Below are 11 lead-doped crystals. For each, maximum atomic spin moment and maximum gap near the Fermi level were calculated with HSE06@PBE, using GPAW 26.7.0. The structures used here come from a relaxation with PBEsol. That step came first.

| crystal | crystal structure | defect | max. spin moment of an atom (μB) | max. gap near the Fermi level (eV) |
|---|---|---|---|---|
| K3BiO3 | P2_13 | Pb-doped, cell of 28 atoms | 0.135 | 2.66 |
| Al3GaB2N6 | Cm | Pb-doped, cell of 36 atoms | 0.136 | 2.23 |
| LiHS | Ama2 | Pb-doped, cell of 48 atoms | 0.151 | 2.38 |
| LaYO3 | P3m1 | Pb-doped, cell of 30 atoms | 0.183 | 3.59 |
| LaBiO3 | R3c | Pb-doped, cell of 30 atoms | 0.184 | 2.92 |
| Li3PO4 | P-43n | Pb-doped, cell of 32 atoms | 0.232 | 3.62 |
| Al2O3 | R-3c | Pb-doped, cell of 40 atoms | 0.253 | 3.18 |
| TlPF6 | R-3m | Pb-doped, cell of 32 atoms | 0.259 | 5.27 |
| InF3 | R-3c | Pb-doped, −1.5% biaxial strain in the (0001) plane, cell of 32 atoms | 0.297 | 3.19 |
| AlF3 | Cmcm | Pb-doped, cell of 24 atoms | 0.316 | 4.99 |
| LiNbO3 | R-3 | Pb-doped, cell of 40 atoms | 0.327 | 3.19 |

A larger maximum gap near the Fermi level mostly goes with a larger maximum atomic spin moment. Pb-doped LaYO3 and Pb-doped Al2O3 break the trend. The maximum gap near the Fermi level is larger for Pb-doped LaYO3 (3.59 eV) than for Pb-doped Al2O3 (3.18 eV). The maximum atomic spin moment is smaller for Pb-doped LaYO3 (0.183 μB) than for Pb-doped Al2O3 (0.253 μB). Pb-doped TlPF6 and Pb-doped LiNbO3 likewise do not follow the tendency. For Pb-doped TlPF6, the maximum gap near the Fermi level is 5.27 eV. For Pb-doped LiNbO3, it is 3.19 eV. The maximum atomic spin moment is 0.259 μB for Pb-doped TlPF6 and 0.327 μB for Pb-doped LiNbO3. So Pb-doped TlPF6 has the larger maximum gap near the Fermi level, but its maximum atomic spin moment is smaller. Split the table by whether the crystals contain fluorine. The 3 that do have a mean maximum atomic spin moment of 0.291 μB. The others have a mean of 0.200 μB. Pb-doped LiNbO3 has the largest maximum atomic spin moment in the table, 0.327 μB. The smallest maximum atomic spin moment belongs to Pb-doped K3BiO3, with 0.135 μB.